Table 1 gives calculated values of minimum direct gaps for 10 crystals that contain arsenic. The calculations used PBE0 and were run in VASP. All calculations start from structures that had been relaxed with r2SCAN. The mean atomic mass requires no calculation beyond the formula of each crystal.

```
crystal	structure	mean atomic mass (u)	minimum direct gap (eV)
GaAs	Pa-3	72	0.70
In4AsP3	I-42m	78	1.75
MgVAsO6	Cm	27	4.65
Ga5As3P2	Imm2	64	2.47
Al4AsP3	I-42m	34	2.91
AlGaIn4As6	Cm	84	1.35
AlGa2InAs4	P3m1	73	1.74
MgSiSbAs	I2_12_12_1	62	1.87
In5As4P	I-4m2	90	0.83
In7As6P	R3	92	1.19
```

Where the mean atomic mass is higher, the minimum direct gap is usually smaller. One exception concerns AlGaIn4As6 and GaAs. Of the two, AlGaIn4As6 has the higher mean atomic mass, at 84 u compared with 72 u. Its minimum direct gap of 1.35 eV is nevertheless larger than the 0.70 eV found for GaAs. The 5 crystals that contain indium have a mean minimum direct gap of 1.37 eV. The remaining crystals average 2.52 eV.